Calculated effective electron mass, minimum direct gap and volume per atom for crystals of space group P-6m2

Calculations with r2SCAN+D3(BJ) in VASP 6.6.1 supplied the effective electron mass, minimum direct gap and volume per atom shown for the 7 crystals of space group P-6m2 in this table. The column of mean atomic masses is derived from the formulas and is independent of the calculations.

| crystal | mean atomic mass (u) | electron mass (mₑ) | minimum direct gap (eV) | volume per atom (Å³) |
|---|---|---|---|---|
| AlB3N4 | 14.4 | 0.751 | 3.07 | 10.679 |
| GaBN2 | 27.1 | 0.634 | 2.08 | 12.609 |
| AlBAsN | 31.7 | 0.188 | 0.85 | 16.792 |
| InBAsN | 53.6 | 0.230 | 0.98 | 18.536 |
| WSeS | 98.3 | 0.417 | 1.00 | 19.202 |
| GaTlS2 | 84.6 | 0.153 | 0.73 | 24.424 |
| AlSe | 53.0 | 0.683 | 2.70 | 24.859 |

The mean atomic mass and the volume per atom move largely in step, and a larger volume per atom is found mostly among the crystals whose mean atomic mass is higher. Compare WSeS with AlSe. The former has the higher mean atomic mass, 98.3 u against 53.0 u, but its volume per atom is smaller, 19.202 Å³ against 24.859 Å³.